# Table of density, elastic constant C44, longitudinal speed of sound and volume per atom for crystals that contain copper

The table below lists the density, elastic constant C44, longitudinal speed of sound and volume per atom of 8 crystals that contain copper, as calculated with MACE-MPA-0 in MACE. It cannot be concluded from these calculations that all of the crystals can be prepared, and some of them exist only on paper.

```
crystal	density (g/cm³)	C44 (GPa)	longitudinal speed of sound (km/s)	volume per atom (Å³)
Cu6RhIr (P-6m2)	11.10	42	4.478	12.7
CoCuPt (I4mm)	13.40	104	4.563	13.1
Cu3Sb2P4 (P-43m)	4.78	18	4.240	21.6
Cu5W (P6_322)	10.98	40	4.787	12.6
Ga4CdCuO8 (F-43m)	6.08	71	5.919	11.4
CuHgTeS (P-4m2)	6.75	7	2.918	26.1
CuGeAsS (R3m)	4.89	22	4.438	20.7
HfMnCu2S4 (I-42m)	4.92	22	4.378	20.6
```

The elastic constants C44 range from 7 GPa for CuHgTeS to 104 GPa for CoCuPt. When the crystals are compared in pairs, the one with the higher longitudinal speed of sound usually also has the higher elastic constant C44. Compare Cu5W and Cu6RhIr: the longitudinal speed of sound is higher for Cu5W (4.787 km/s against 4.478 km/s), whereas the elastic constant C44 of Cu5W is lower (40 GPa against 42 GPa). This does not follow the tendency. For Cu6RhIr and CoCuPt, the longitudinal speeds of sound agree closely (4.478 km/s and 4.563 km/s), while the elastic constant C44 is 42 GPa for the first and 104 GPa for the second. Separating the 3 crystals that contain sulfur from the others gives mean elastic constants C44 of 17 GPa and 55 GPa, respectively.